**Values of elastic constant C33, minimum optical phonon frequency, bulk modulus and volume per atom for crystals of three elements**

The table below lists the elastic constant C33, minimum optical phonon frequency, bulk modulus and volume per atom of 13 crystals of three elements, calculated with PET-MAD-S 1.6+D3(BJ) in UPET 0.3.1.

| crystal | structure | C33 (GPa) | min. optical phonon at Γ (cm⁻¹) | bulk modulus (GPa) | volume per atom (Å³) |
|---|---|---|---|---|---|
| Cd3Hg2Te5 | R3m | 64.02 | 12.73 | 40.5 | 34.651 |
| Sb2Te2S | P3m1 | 41.86 | 14.19 | 34.5 | 29.636 |
| GaInSe2 | P-3m1 | 41.70 | 18.59 | 30.7 | 26.867 |
| BaPbF4 | P4/nmm | 24.52 | 30.14 | 30.4 | 17.317 |
| Ga6InAs7 | R3m | 134.19 | 31.28 | 63.4 | 23.239 |
| Sc4GaN5 | I4/mmm | 406.48 | 38.58 | 209.0 | 10.824 |
| InSbSe3 | R3m | 49.03 | 44.29 | 39.5 | 25.829 |
| Zn2TeSe | R3m | 104.50 | 51.63 | 55.4 | 25.116 |
| Zn2SeS | P-4m2 | 96.14 | 83.12 | 70.2 | 20.779 |
| Al2InP3 | I-4m2 | 112.43 | 87.84 | 76.7 | 21.828 |
| LiAsCl6 | R-3 | 52.08 | 88.65 | 22.4 | 21.680 |
| Mg2SeS | P-4m2 | 66.36 | 107.42 | 53.4 | 24.087 |
| Si3Ge3N8 | R3 | 510.13 | 176.42 | 247.1 | 10.275 |

Of the crystals listed, Si3Ge3N8 has the highest elastic constant C33, at 510.13 GPa, and BaPbF4 has the lowest, at 24.52 GPa. As a rule, though with some exceptions, the elastic constant C33 is higher for crystals whose bulk modulus is higher. Against this tendency, the elastic constant C33 of Sb2Te2S is lower than that of LiAsCl6, 41.86 GPa as opposed to 52.08 GPa, even though Sb2Te2S has the higher bulk modulus of the two (34.5 GPa as opposed to 22.4 GPa).